For 8 crystals of space group I4/mcm, the table gives the band gap and mean nearest-neighbour distance as obtained from r2SCAN calculations carried out with GPAW 26.7.0.

```
crystal  band gap (eV)  mean nearest-neighbour distance (Å)
KClF4              4.0                                 1.97
AlTlTe2            0.9                                 2.84
AlGaTe2            0.6                                 2.82
NaGaTe2            0.6                                 2.84
AlGaS2             0.4                                 2.44
AlGaSe2            0.3                                 2.58
Ta2B               0.0                                 2.46
WSb2               0.0                                 2.88
```

The mean nearest-neighbour distance ranges from 1.97 Å for KClF4 to 2.88 Å for WSb2. No clear trend links the mean nearest-neighbour distance to the band gap among the entries listed. Only one element differs between the members of the series AlGaS2 2.44 Å, AlGaSe2 2.58 Å, AlGaTe2 2.82 Å, moving down a group, and the mean nearest-neighbour distance increases throughout.